# Films that contain tungsten compared by density of states near the Fermi level, surface energy and work function

Below are the density of states near the Fermi level, surface energy and work function of 11 films that contain tungsten. Each value was computed with PBE in GPAW.

```
crystal          crystal structure    film  DOS within 0.2 eV of the Fermi level (states/eV per atom)  surface energy (J/m²)  work function (eV)
VWSi2Ge2(010)                 Cmmm  16.1 Å                                                       0.49                    1.7               4.461
AlWBi(100)                    I4mm   8.8 Å                                                       0.56                    1.5               3.906
TiW4(0001)                    R-3m   4.6 Å                                                       1.35                    3.3               3.826
VW2Si6(001)                   Fmmm  13.6 Å                                                       0.56                    2.3               4.296
W3MoSi8(010)                  Immm  11.8 Å                                                       0.49                    2.4               4.467
WMoSi3Ge(010)                 Amm2   4.6 Å                                                       0.71                    2.0               4.363
PdWSi(001)                    Pnma  11.2 Å                                                       0.54                    1.7               4.596
IrWO4(100)                    Cmmm  13.2 Å                                                       0.50                    1.6               5.738
TaW2MoN4(11-20)               P3m1   7.2 Å                                                       0.59                    2.5               4.312
NbW(001)                    P2_1/m   5.3 Å                                                       1.11                    2.7               3.768
TaWN2(100)                    Imm2   8.8 Å                                                       0.37                    2.2               4.440
```

In most of the table, where the work function is larger, the density of states near the Fermi level is lower. Compare PdWSi(001) (work function 4.596 eV, density of states near the Fermi level 0.54 states/eV per atom) with TaWN2(100) (work function 4.440 eV, density of states near the Fermi level 0.37 states/eV per atom). The work function is larger for PdWSi(001), but the density of states near the Fermi level is higher, contrary to the tendency. The density of states near the Fermi level is highest for TiW4(0001) (1.35 states/eV per atom) and lowest for TaWN2(100) (0.37 states/eV per atom).